Calculations with UPET 0.3.1 at the PET-OMat-S level supply the formation energy, mean nearest-neighbour distance and lattice parameter c of the 9 crystals of the CdI2 type assembled in the table.

| crystal | formation energy (eV/atom) | mean nearest-neighbour distance (Å) | c (Å) |
|---|---|---|---|
| Co2Cu | 0.076 | 2.44 | 6.1823 |
| Fe2Pd | 0.068 | 2.60 | 6.3941 |
| CoNi2 | -0.003 | 2.47 | 6.0896 |
| Ga2Cu | -0.005 | 2.58 | 6.0312 |
| NbW2 | -0.047 | 2.79 | 2.7888 |
| TaW2 | -0.078 | 2.78 | 2.8015 |
| BaSi2 | -0.336 | 2.74 | 5.3568 |
| SrSi2 | -0.359 | 2.68 | 5.1756 |
| CaSi2 | -0.364 | 2.61 | 4.9149 |

In most of these crystals a larger mean nearest-neighbour distance is matched by a smaller lattice parameter c, although this holds as a tendency rather than a rule. A counterexample is provided by Fe2Pd, whose mean nearest-neighbour distance is larger than that of CoNi2 (2.60 Å against 2.47 Å) while its lattice parameter c is larger (6.3941 Å against 6.0896 Å).

A similar mean nearest-neighbour distance does not guarantee a similar lattice parameter c: Fe2Pd and CaSi2, with 2.60 Å and 2.61 Å, have lattice parameters c of 6.3941 Å and 4.9149 Å. In the sequence CaSi2 2.61 Å, SrSi2 2.68 Å, BaSi2 2.74 Å, which differs only in one element taken from successive rows of a group, the mean nearest-neighbour distance increases monotonically. The mean nearest-neighbour distance spans the range from 2.44 Å for Co2Cu to 2.79 Å for NbW2.